Calculations with PBEsol in Quantum ESPRESSO 7.5 were carried out for 6 crystals that contain magnesium. The table lists the resulting band gaps. The mean atomic mass column was taken from the formula, not from the calculations.

```
crystal     structure  band gap (eV)  mean atomic mass (u)
CaMg2N2         P-3m1          2.149                 23.34
MgZn3CdSe5        R3m          0.901                 72.77
MgMn2O4          Fddd          0.875                 28.31
LaMg2Co9         R-3m          0.000                 59.83
MgGa6Ir6       P6/mmm          0.000                122.77
MgSn3            Cmmm          0.000                 95.11
```

Crystals with a larger band gap generally had a lower mean atomic mass. MgZn3CdSe5 and MgMn2O4 went against this trend. MgZn3CdSe5 had the larger band gap of the two (0.901 eV against 0.875 eV), yet its mean atomic mass was higher: 72.77 u against 28.31 u.

Band gaps from PBEsol tended to fall short of measured gaps.